Data brief: formation energy and mean nearest-neighbour distance of crystals of two elements

Below are formation energy and mean nearest-neighbour distance of 12 crystals of two elements. None of the values is measured. They were computed in GPAW 26.7.0 with PBE.

\begin{tabular}{lrr}
\hline
crystal & formation energy (eV/atom) & mean nearest-neighbour distance (Å) \\
\hline
Nb2O5 (I4/mmm) & -2.5911 & 1.9111 \\
Li3As (Fm-3m) & -0.6936 & 2.6649 \\
TiPd (R-3m) & -0.3567 & 2.7680 \\
CuBr (zinc blende) & -0.3197 & 2.4878 \\
ZrMn2 (cubic Laves) & -0.2287 & 2.6238 \\
MgCu2 (cubic Laves) & -0.1506 & 2.6390 \\
FeTe2 (Pa-3) & -0.1486 & 2.5866 \\
Ti3Mo4 (C2/m) & -0.0972 & 2.6583 \\
V3Sn (Pm-3n) & -0.0784 & 2.5562 \\
WS3 (P6/mmm) & -0.0641 & 2.3464 \\
NaC (I4\_1/acd) & 0.1566 & 1.9345 \\
CuRe (P4/mmm) & 0.3876 & 2.5893 \\
\hline
\end{tabular}

The mean nearest-neighbour distance spans from 1.9111 Å for Nb2O5 to 2.7680 Å for TiPd. Knowing the formation energy of a crystal here says little about its mean nearest-neighbour distance.